This table lists the band gaps of 10 crystals that contain barium, as calculated with PBE in Elk 10.4.9. Structures used here come from an earlier relaxation with PBEsol. Unlike the other columns, the mean atomic mass comes directly from the formula.

| crystal | band gap (eV) | mean atomic mass (u) |
|---|---|---|
| BaSrLi2H6 (P4/mmm) | 2.081 | 24.49 |
| BaTiO3 (cubic perovskite) | 1.828 | 46.64 |
| Ba2ZrTiO6 (Fm-3m) | 2.410 | 50.97 |
| BaZrO3 (cubic perovskite) | 3.229 | 55.31 |
| BaSi2 (CdI2 type) | 0.000 | 64.50 |
| Ba3SrO4 (Pm-3m) | 2.071 | 70.45 |
| BaSrBrN (R3m) | 1.552 | 79.72 |
| BaCu2Se2 (I4/mmm) | 0.341 | 84.47 |
| Ba2BrN (R-3m) | 1.038 | 92.14 |
| BaAu2 (P6/mmm) | 0.000 | 177.09 |

As a rule, a larger band gap goes with a lower mean atomic mass in this table, though not in every case. Compared with BaSi2, Ba2BrN has the larger band gap (1.038 eV against 0.000 eV), yet its mean atomic mass, at 92.14 u against 64.50 u, is higher. BaZrO3 and BaSrLi2H6 also run against the trend. With 3.229 eV against 2.081 eV, BaZrO3 has the larger band gap, but its mean atomic mass of 55.31 u is higher than the 24.49 u found for BaSrLi2H6.